### Calculated layer spacing, energy above the bulk and mean nearest-neighbour distance for sheets that contain tungsten

Below are the layer spacing, energy above the bulk and mean nearest-neighbour distance for 15 sheets that contain tungsten. All values are my own calculations, done with MACE-MPA-0+D3(BJ) in MACE 0.3.16.

| crystal | form | layer spacing (Å) | energy above the bulk (J/m²) | mean nearest-neighbour distance (Å) |
|---|---|---|---|---|
| W2Mo2TeSe7 | 2 layers | 6.6215 | 0.5 | 2.544 |
| WMoSe4 | 5 layers | 6.6010 | 0.5 | 2.530 |
| WTeSe | 4 layers | 6.5710 | 0.7 | 2.609 |
| WMo2Se6 | 2 layers | 6.5421 | 0.5 | 2.533 |
| WMoSe3S | 2 layers | 6.4624 | 0.5 | 2.475 |
| W3MoSe2S6 | 2 layers | 6.2831 | 0.5 | 2.426 |
| WMoSe2S2 | 3 layers | 6.2703 | 0.5 | 2.445 |
| WMoSeS3 | 2 layers | 6.2583 | 0.5 | 2.424 |
| WMo3Se4S4 | 2 layers | 6.2576 | 0.5 | 2.446 |
| W4Se3S5 | 2 layers | 6.2248 | 0.5 | 2.439 |
| WMoS4 | 3 layers | 6.1961 | 0.5 | 2.403 |
| W2MoSeS5 | 2 layers | 6.1820 | 0.5 | 2.418 |
| WS2 | 4 layers | 6.1178 | 0.5 | 2.409 |
| NbReWS6 | 2 layers | 6.0530 | 0.6 | 2.411 |
| W4MoS10 | 2 layers | 6.0399 | 0.5 | 2.405 |

On the whole, the mean nearest-neighbour distance is larger where the layer spacing is larger. I note W3MoSe2S6 against WMo3Se4S4 as an exception: the layer spacing is 6.2831 Å vs. 6.2576 Å, so the layer spacing of W3MoSe2S6 is larger, while its mean nearest-neighbour distance, 2.426 Å, is smaller than the 2.446 Å I get for WMo3Se4S4. I see the same break in the pattern for WMoS4 compared with NbReWS6. WMoS4 has a larger layer spacing, 6.1961 Å to 6.0530 Å, while its mean nearest-neighbour distance (2.403 Å) is smaller than that of NbReWS6 (2.411 Å). W2Mo2TeSe7 has the largest layer spacing in the table, 6.6215 Å, and W4MoS10 has the smallest layer spacing, 6.0399 Å.